Table of transverse speed of sound and density for crystals that contain chlorine

This table contains calculated values of the transverse speed of sound and density for 12 crystals that contain chlorine. The calculations were made with PET-OMAD-S in UPET 0.3.1.

```
crystal	structure	transverse speed of sound (km/s)	density (g/cm³)
K4BrCl3	Pm-3m	2.03	2.24
SrCl2	fluorite	2.13	3.19
RbCl	CsCl type	1.82	3.42
CsRb2Cl3	P-3m1	1.68	3.67
Sr4H4BrCl3	I4mm	2.50	3.88
Cs2RbCl3	P-3m1	1.61	3.92
CsCl	CsCl type	1.59	4.17
CsSnI2Cl	P4/mmm	1.40	4.34
Cs2BrCl	Heusler	1.42	4.40
BaICl	P4/nmm	1.56	4.84
CsPbI2Cl	Pmmm	0.94	4.97
Pb4CCl4	I4/mmm	0.77	7.44
```

Where the transverse speed of sound is higher, the density is usually lower. An exception is Sr4H4BrCl3: its transverse speed of sound is higher than that of K4BrCl3 (2.50 km/s against 2.03 km/s), yet its density is higher (3.88 g/cm³ against 2.24 g/cm³). A density of 7.44 g/cm³ is calculated for Pb4CCl4, the highest value in the table. The lowest, 2.24 g/cm³, belongs to K4BrCl3.